### Calculated lattice parameter a and density of crystals of space group P6_3mc that contain carbon

The lattice parameter a and density of 8 crystals of space group P6_3mc that contain carbon appear in the table that follows. They come from calculations with revPBE, carried out in SIESTA. The mean atomic mass is not a result of the calculations. It follows directly from the chemical formula.

| crystal | a (Å) | mean atomic mass (u) | density (g/cm³) |
|---|---|---|---|
| TaGaC2 | 3.4453 | 68.67 | 8.109 |
| ZrSiC2 | 3.3375 | 35.83 | 4.350 |
| HfSiC2 | 3.3333 | 57.65 | 7.082 |
| VGaC2 | 3.3207 | 36.17 | 4.766 |
| TaSiC2 | 3.2295 | 58.26 | 7.673 |
| NbSiC2 | 3.2272 | 36.25 | 4.764 |
| TiSiC2 | 3.2162 | 24.99 | 3.433 |
| SiC | 3.1106 | 20.05 | 3.124 |

As a general tendency, where the lattice parameter a is larger, the density is higher too. This does not hold for every pair. Although the lattice parameter a of ZrSiC2 (3.3375 Å) is larger than that of TaSiC2 (3.2295 Å), the density of ZrSiC2 is lower: 4.350 g/cm³ against 7.673 g/cm³. With lattice parameters a of 3.2295 Å and 3.2162 Å, TaSiC2 and TiSiC2 are close in lattice parameter a. Their densities, however, are 7.673 g/cm³ and 3.433 g/cm³ respectively.